Copper interstitials, calculated defect formation energy and maximum shift of a host atom

The defect formation energy and maximum shift of a host atom of 12 copper interstitials were calculated with PET-OMat-S+D3(BJ) in UPET and are listed below.

| crystal | crystal structure | defect | defect formation energy (eV) | max. shift of a host atom (Å) |
|---|---|---|---|---|
| Mg3ICl5 | P31m | Cu interstitial, cell of 28 atoms | 3.34 | 0.211 |
| AlGa2P3 | P3m1 | Cu interstitial, cell of 25 atoms | 1.52 | 0.091 |
| ZnS | wurtzite | Cu interstitial, cell of 37 atoms | 2.11 | 0.133 |
| ZrHf2Se3S3 | P3m1 | Cu interstitial, cell of 37 atoms | 0.30 | 0.240 |
| YSc5In2N8 | R3m | Cu interstitial, cell of 49 atoms | 4.25 | 0.419 |
| SiC | P6_3mc | Cu interstitial, cell of 49 atoms | 4.87 | 0.121 |
| Cd2GeSnO6 | R3 | Cu interstitial, cell of 41 atoms | 2.18 | 0.281 |
| Hf2TiS6 | C2/m | Cu interstitial, cell of 28 atoms | -0.08 | 0.126 |
| W3MoS8 | P-6m2 | Cu interstitial, cell of 49 atoms | 1.06 | 0.213 |
| WSe2 | P6_3/mmc | Cu interstitial, cell of 25 atoms | 1.63 | 0.224 |
| SnPb2I6 | P-3m1 | Cu interstitial, cell of 37 atoms | 1.38 | 0.133 |
| WMoS4 | Pmma | Cu interstitial, cell of 25 atoms | 0.90 | 0.192 |

No clear link between defect formation energy and maximum shift of a host atom is visible here. The defect formation energy is highest for the Cu interstitial in SiC (4.87 eV) and lowest for the Cu interstitial in Hf2TiS6 (-0.08 eV). The defects are neutral, and their energies are for atoms exchanged with the pure elements.